Results on volume per atom and band gap on the k-point mesh for crystals of space group P2_1/c that contain oxygen

Calculations with PBE+U in VASP have now been completed for 9 crystals of space group P2_1/c that contain oxygen, and the table presents the resulting volume per atom and band gap on the k-point mesh. Gaps under 0.1 eV are given as zero.

```
crystal    volume per atom (Å³)  gap on the k-point mesh (eV)
Cr3P2O8                    12.4                          2.50
VCrBeO4                     9.7                          2.13
CoPb2TeO6                  13.3                          1.83
Gd2ZnPtO6                  12.3                          1.68
Li3TiV3O8                  10.2                          1.55
NaCo3O2F6                  11.5                          1.26
CoTeO4                     11.6                          0.47
Sm2MnRhO6                  12.1                          0.47
Gd2ZnIrO6                  12.2                          0.00
```

Within this set of crystals, the band gap on the k-point mesh gives no reliable indication of the volume per atom. Among all entries, the volume per atom is largest for CoPb2TeO6, with 13.3 Å³, and smallest for VCrBeO4, with 9.7 Å³.